Electron affinity, ionisation energy and minimum direct gap in a set of films that contain nitrogen

For 12 films that contain nitrogen, the electron affinity, ionisation energy and minimum direct gap given below were calculated with PBE using VASP.

<table>
<tr><th>crystal</th><th>crystal structure</th><th>film</th><th>electron affinity (eV)</th><th>ionisation energy (eV)</th><th>minimum direct gap (eV)</th></tr>
<tr><td>MgHfN2(110)</td><td>I-42d</td><td>3.4 Å</td><td>2.708</td><td>3.9</td><td>1.22</td></tr>
<tr><td>CaZrPN(11-20)</td><td>R3m</td><td>3.5 Å</td><td>2.715</td><td>4.4</td><td>1.80</td></tr>
<tr><td>YScN2(010)</td><td>C2/m</td><td>5.0 Å</td><td>2.827</td><td>3.1</td><td>0.38</td></tr>
<tr><td>YN(001)</td><td>rock salt</td><td>22.1 Å</td><td>3.068</td><td>3.2</td><td>0.17</td></tr>
<tr><td>Al3AsN2(100)</td><td>–</td><td>10 Å, As at the surface</td><td>3.812</td><td>5.2</td><td>1.40</td></tr>
<tr><td>AlCuNCl(11-20)</td><td>P3m1</td><td>4.9 Å</td><td>4.045</td><td>5.0</td><td>1.08</td></tr>
<tr><td>Al2GaInN4(010)</td><td>Cm</td><td>8.1 Å</td><td>4.071</td><td>5.4</td><td>1.36</td></tr>
<tr><td>GaN(10-10)</td><td>wurtzite</td><td>13.9 Å</td><td>4.214</td><td>5.7</td><td>1.49</td></tr>
<tr><td>AlIn2N3(100)</td><td>–</td><td>10 Å, In at the surface</td><td>4.372</td><td>5.2</td><td>0.78</td></tr>
<tr><td>Al2GaAs2N(100)</td><td>Imm2</td><td>5.7 Å</td><td>4.552</td><td>5.2</td><td>0.77</td></tr>
<tr><td>Ga3InN4(010)</td><td>Cm</td><td>5.0 Å</td><td>4.625</td><td>5.4</td><td>0.78</td></tr>
<tr><td>Ge2SiN4(010)</td><td>P2_1/m</td><td>7.6 Å</td><td>4.967</td><td>5.9</td><td>0.90</td></tr>
</table>

The ionisation energy and the electron affinity tend to rise together: a higher ionisation energy usually means a larger electron affinity. For Al2GaInN4(010) and Al2GaAs2N(100), the ionisation energy is 5.4 eV and 5.2 eV, and the electron affinity is 4.071 eV and 4.552 eV. Here the crystal with the higher ionisation energy has the smaller electron affinity, against the tendency. Among these crystals, MgHfN2(110) has the smallest electron affinity, 2.708 eV, while that of Ge2SiN4(010) is largest, 4.967 eV. Of the crystals listed, 4 contain gallium. Their mean electron affinity is 4.365 eV, compared with 3.564 eV for the others.